## Calculated maximum atomic spin moment, volume per atom and formation energy of crystals of space group P6_3/mmc that contain phosphorus

The table below lists the maximum atomic spin moment, volume per atom and formation energy of 7 crystals of space group P6_3/mmc that contain phosphorus, calculated with PBE in VASP.

| crystal | max. spin moment of an atom (μB) | volume per atom (Å³) | formation energy (eV/atom) |
|---|---|---|---|
| Ti2CoP2 | 0.28 | 13.71 | -1.04 |
| MgVP2 | 0.68 | 16.12 | -0.52 |
| BaMn6Ni3P5 | 0.91 | 13.52 | -0.54 |
| BaFe9As2P3 | 1.65 | 13.96 | -0.42 |
| BaFe9P5 | 1.56 | 13.22 | -0.53 |
| K5CoP2 | 1.62 | 32.00 | -0.18 |
| Hf9MnRe3P | 1.24 | 19.05 | -0.43 |

In general, a higher formation energy goes with a larger maximum atomic spin moment, although the trend is not strict. The comparison of MgVP2 with BaMn6Ni3P5 departs from the trend: the formation energy is -0.52 eV/atom for MgVP2 and -0.54 eV/atom for BaMn6Ni3P5, but the maximum atomic spin moment is 0.68 μB and 0.91 μB, so MgVP2 has the smaller value. Of all entries, BaFe9As2P3 shows the largest maximum atomic spin moment and Ti2CoP2 the smallest, with values of 1.65 μB and 0.28 μB. BaMn6Ni3P5 and BaFe9P5 have nearly the same formation energy, -0.54 eV/atom and -0.53 eV/atom, but clearly different values of maximum atomic spin moment, 0.91 μB and 1.56 μB.